Here we gather the calculated mean nearest-neighbour distance and longitudinal speed of sound of 7 crystals that contain molybdenum. Every value was obtained with PBE using SIESTA.

```
crystal           mean nearest-neighbour distance (Å)  longitudinal speed of sound (km/s)
Cs2MoCl6 (Fm-3m)                               2.6929                                 2.4
ZrCrMo2 (P2/m)                                 2.6856                                 5.7
TiMoSi2 (P-6m2)                                2.5927                                 6.9
MoO3 (ReO3 type)                               1.9137                                 9.2
TiMoN (P2_1/c)                                 2.0526                                 6.7
Ta2Mo (P-3m1)                                  2.7826                                 4.5
ScCrMo2 (P2/m)                                 2.6769                                 5.8
```

The two ends of the table in longitudinal speed of sound are MoO3, with 9.2 km/s, and Cs2MoCl6, with 2.4 km/s, the former having the highest longitudinal speed of sound and the latter the lowest longitudinal speed of sound. If we order the crystals by mean nearest-neighbour distance, we see that those with a larger mean nearest-neighbour distance mostly have a lower longitudinal speed of sound, though not in every case. TiMoSi2 and TiMoN run against this tendency. TiMoSi2 has the larger mean nearest-neighbour distance (2.5927 Å against 2.0526 Å), while its longitudinal speed of sound of 6.9 km/s is higher than the 6.7 km/s of TiMoN. Although Cs2MoCl6 and ZrCrMo2 hardly differ in mean nearest-neighbour distance (2.6929 Å and 2.6856 Å), they are clearly apart in longitudinal speed of sound, the values being 2.4 km/s for Cs2MoCl6 and 5.7 km/s for ZrCrMo2.